Computed degree of spin polarisation near the Fermi level and maximum atomic spin moment for crystals that contain cobalt

I ran PBEsol calculations in FLEUR MaX-R8.1 for 10 crystals that contain cobalt, and the table below gives the degree of spin polarisation near the Fermi level and maximum atomic spin moment that came out of them. The mean atomic mass follows from the formula of each crystal and is not one of the calculated results.

```
crystal                    mean atomic mass (u)  degree of spin polarisation (%)  max. spin moment of an atom (μB)
CoF3 (ReO3 type)                           29.0                             71.4                             2.507
Co2Cu (P-3m1)                              60.5                             54.5                             1.609
Co2Cu3 (R-3m)                              61.7                             60.0                             1.565
Co5Ni2Pt3 (P3m1)                           99.7                             52.5                             1.900
CoPd (WC type)                             82.7                             72.9                             1.942
CoCu (NiAs type)                           61.2                             64.0                             1.580
AlCoO3 (cubic perovskite)                  26.8                             61.9                             0.725
Fe3CoAuPd (Amm2)                           88.3                             54.9                             2.811
CoRh (P3m1)                                80.9                              9.4                             1.693
CoAg3 (Pmm2)                               95.6                             71.6                             1.771
```

The highest degree of spin polarisation near the Fermi level belongs to CoPd and the lowest degree of spin polarisation near the Fermi level belongs to CoRh, with values of 72.9 % and 9.4 %. As far as this table goes, the maximum atomic spin moment shows no clear dependence on the degree of spin polarisation near the Fermi level. Although the degree of spin polarisation near the Fermi level of Co2Cu (54.5 %) is close to that of Fe3CoAuPd (54.9 %), the two crystals are quite far apart in maximum atomic spin moment, with 1.609 μB against 2.811 μB.